**Calculated distance to the site's neighbours and density of states near the Fermi level of point defects in crystals that contain titanium**

For 8 point defects in crystals that contain titanium, the distance to the site's neighbours and density of states near the Fermi level were calculated with r2SCAN+rVV10 in the unnamed plane-wave code. The values are collected in the following table.

```
crystal	crystal structure	defect	mean distance to neighbours (Å)	DOS within 0.4 eV of the Fermi level (states/eV per atom)
Hf2Ti5N7	C2/m	14.3% C	2.14	0.4
TiAlCu2	Heusler	Ni-doped, cell of 32 atoms	2.55	0.4
ZrTiSi2	P2_1/m	25% Al	2.70	0.4
Ti4Te3Se3S2	P3m1	6.25% Sb	2.74	0.5
TiNb2Mo3	P4/mmm	Ta-doped, cell of 24 atoms	2.77	1.0
Ti	P6/mmm	Bi-doped, cell of 36 atoms	2.93	1.1
Hf2Ti5NbSi8	Pmm2	Y-doped, cell of 32 atoms	3.00	0.5
Ti2In5	P4/mbm	Cd-doped, cell of 28 atoms	3.03	0.6
```

The density of states near the Fermi level and the distance to the site's neighbours tend to rise together: where the density of states near the Fermi level is higher, the distance to the site's neighbours is mostly larger too. The trend does not hold for Ta-doped TiNb2Mo3 and Y-doped Hf2Ti5NbSi8. Although the density of states near the Fermi level of Ta-doped TiNb2Mo3 is higher, at 1.0 states/eV per atom compared with 0.5 states/eV per atom, its distance to the site's neighbours is smaller: 2.77 Å against 3.00 Å. Of all entries, Cd-doped Ti2In5 shows the largest distance to the site's neighbours and Hf2Ti5N7 with 14.3% C the smallest, with values of 3.03 Å and 2.14 Å.